Values of densities of states near the Fermi level for 6 crystals of space group Amm2 that contain germanium are given below. They were calculated with SIESTA 5.4.2 at the PBE level. All structures had first been relaxed using PBEsol. Mean atomic masses are given from the formula and are not calculation results.

| crystal | DOS within 0.2 eV of the Fermi level (states/eV per atom) | mean atomic mass (u) |
|---|---|---|
| Y2Al2SiGe | 0.27 | 55.4 |
| WGeO5 | 0.12 | 48.1 |
| Pd5PtGe3 | 0.24 | 105.0 |
| ScVSi2Ge2 | 0.31 | 49.6 |
| TaWSi2Ge2 | 0.24 | 94.4 |
| MgScGe2 | 0.45 | 53.6 |

The highest density of states near the Fermi level is found for MgScGe2, with 0.45 states/eV per atom. The lowest is found for WGeO5, with 0.12 states/eV per atom. The mean atomic mass does not follow the density of states near the Fermi level in any clear way in these data.